The 11 crystals of two elements in the table are listed with their Poisson's ratio, Young's modulus, minimum direct gap and elastic constant C13. These were obtained from calculations with PBEsol in VASP.

```
crystal  structure  Poisson's ratio  Young's modulus (GPa)  minimum direct gap (eV)  C13 (GPa)
Si7Sn        I-42m            0.236                  134.1                    0.504       57.5
Sc2O3        P-3m1            0.395                  114.4                    3.873      129.4
IrF3          R-3c            0.303                   76.1                    1.202       57.4
BeO       wurtzite            0.213                  373.9                    7.469       89.4
Cs2Pt     P6_3/mmc            0.330                   18.7                    1.835       10.1
Y2O3         P-4m2            0.320                  126.3                    1.608       57.8
RbN3        P4/mmm            0.366                   16.5                    3.704       11.3
Lu2O3        P-4m2            0.327                  129.5                    1.056       57.8
Al2Se3        R-3c            0.280                  106.5                    1.381       46.3
GaN           R-3m            0.242                  233.1                    1.150       35.9
InI      NiAs type            0.361                   13.7                    0.490       18.4
```

Crystals with a higher Poisson's ratio mostly have a lower Young's modulus. Compare Sc2O3 with Cs2Pt: the Poisson's ratio is 0.395 and 0.330, so Sc2O3 has the higher Poisson's ratio. The Young's modulus of Sc2O3 (114.4 GPa) is nevertheless higher than that of Cs2Pt (18.7 GPa).